Maximum atomic spin moment, degree of spin polarisation near the Fermi level and formation energy in a set of crystals of space group Pmm2

This table collects PBE results for the maximum atomic spin moment, degree of spin polarisation near the Fermi level and formation energy of 16 crystals of space group Pmm2. I performed the calculations with Quantum ESPRESSO.

```
crystal	max. spin moment of an atom (μB)	degree of spin polarisation (%)	formation energy (eV/atom)
MnCoNi3Pd3	3.70	71	-0.05
TaNbCoRu5	0.31	7	-0.16
RuWCN	0.28	1	0.27
Fe2CoNi	2.67	71	0.02
CoNiSi2	0.36	29	-0.44
Fe2Ni3Pd2Ir	3.13	42	-0.02
FeCuRe2	1.76	7	0.22
FeNi6Pt	2.97	73	-0.06
MnFe3CoPd3	3.64	66	0.00
Fe2Ni3Pd2Ru	3.09	12	0.05
TiCo3Ni3W	0.33	39	-0.20
Fe3Cu5	2.69	50	0.11
ZrHf2CrN4	2.45	19	-1.38
Fe3Co5	2.63	64	0.03
MnFe2Ni3Pd2	3.61	62	-0.06
MnCoNi6	3.14	64	-0.04
```

- I observe a tendency for the maximum atomic spin moment to increase along with the degree of spin polarisation near the Fermi level, with some exceptions.
- Compare Fe2CoNi and MnFe2Ni3Pd2. The degree of spin polarisation near the Fermi level of Fe2CoNi is higher (71 % against 62 %), but its maximum atomic spin moment is smaller (2.67 μB against 3.61 μB), contrary to the tendency.
- The tendency fails as well for Fe3Co5 against Fe2Ni3Pd2Ru: the degree of spin polarisation near the Fermi level is higher for Fe3Co5 (64 % vs. 12 %), but the maximum atomic spin moment of Fe3Co5 is smaller (2.63 μB vs. 3.09 μB).
- The mean degree of spin polarisation near the Fermi level is 7 % for the 3 crystals that contain ruthenium and 51 % for those that do not.
- FeNi6Pt shows the highest degree of spin polarisation near the Fermi level in the table, 73 %, while RuWCN shows the lowest, 1 %.